**The Fermi velocity and density of states near the Fermi level of crystals that contain niobium**

The table below lists the Fermi velocity and density of states near the Fermi level of 9 crystals that contain niobium, calculated with LDA in FLEUR MaX-R8.1. All calculations start from structures relaxed beforehand with PBE. The mean atomic mass follows from the chemical formula, so it does not depend on the calculations.

| crystal | mean Fermi velocity (×10⁵ m/s) | DOS within 0.2 eV of the Fermi level (states/eV per atom) | mean atomic mass (u) |
|---|---|---|---|
| NbN (rock salt) | 8.24 | 0.50 | 53.5 |
| NbNiWMo (F-43m) | 2.59 | 1.24 | 107.8 |
| NbC (zinc blende) | 5.28 | 0.51 | 52.5 |
| Nb2CN (Imm2) | 3.37 | 0.52 | 53.0 |
| TiNbN2 (P3m1) | 2.85 | 0.70 | 42.2 |
| TaNbSiC (R3m) | 4.96 | 0.67 | 78.5 |
| NbW2 (Fmmm) | 7.86 | 0.46 | 153.5 |
| TaNb (Cmmm) | 5.25 | 1.45 | 136.9 |
| NbMn2Al (Heusler) | 2.24 | 0.85 | 57.4 |

The Fermi velocity ranges from 2.24 ×10⁵ m/s for NbMn2Al to 8.24 ×10⁵ m/s for NbN. A crystal with a higher Fermi velocity usually has a lower density of states near the Fermi level, with some exceptions. TaNb and TiNbN2 run against this tendency. TaNb has the higher Fermi velocity of the two (5.25 ×10⁵ m/s and 2.85 ×10⁵ m/s), while its density of states near the Fermi level is higher (1.45 states/eV per atom and 0.70 states/eV per atom). NbC and TaNb differ little in Fermi velocity (5.28 ×10⁵ m/s and 5.25 ×10⁵ m/s) but markedly in density of states near the Fermi level (0.51 states/eV per atom and 1.45 states/eV per atom).